For 8 crystals that contain oxygen, the minimum direct gaps were calculated at the PBEsol level using Quantum ESPRESSO 7.5. The results are collected in the following table. The crystal structures were relaxed beforehand with PBE+D3(BJ). The mean atomic mass column is derived from the formula of each crystal, not calculated.

| crystal | mean atomic mass (u) | minimum direct gap (eV) |
|---|---|---|
| BaO (P4/nmm) | 77 | 3.4 |
| Li2H2SO (Pm) | 11 | 3.4 |
| SrO (P4/nmm) | 52 | 3.1 |
| MoO3 (Ama2) | 36 | 3.1 |
| SbOF (P2_1/c) | 52 | 2.9 |
| TaVO5 (P2_1/m) | 45 | 2.1 |
| CrO3 (Ama2) | 25 | 2.0 |
| CdSnO2 (P4/nmm) | 66 | 1.3 |

Within this set, the minimum direct gap does not follow the mean atomic mass in any clear way.